Elastic constant C11 and linear thermal expansion coefficient at 300 K for a set of crystals of the CsCl type

Calculations with PET-OMAD-S, performed in UPET, provide the elastic constant C11 and linear thermal expansion coefficient at 300 K of the 13 crystals of the CsCl type gathered in the following table.

```
crystal  C11 (GPa)  linear thermal expansion at 300 K (×10⁻⁶/K)
BeCu         173.9                                         14.8
GaRh         241.1                                         12.8
ScRu         227.2                                          9.0
YMg           51.5                                         15.6
BeAu         195.0                                         17.8
ScPt         168.4                                         15.0
CaPd          72.6                                         18.7
LiTl          44.1                                         36.8
CuPd         184.9                                         14.1
CaCd          50.4                                         20.1
TiFe         341.5                                          9.1
WMo          440.8                                          5.4
TaMo         315.0                                          7.1
```

On the whole, the linear thermal expansion coefficient at 300 K is smaller where the elastic constant C11 is higher, although the trend is not strict. An example of an exception is provided by BeAu and BeCu. The elastic constant C11 is higher for BeAu (195.0 GPa) than for BeCu (173.9 GPa), but the linear thermal expansion coefficient at 300 K is larger for BeAu, at 17.8 ×10⁻⁶/K against 14.8 ×10⁻⁶/K.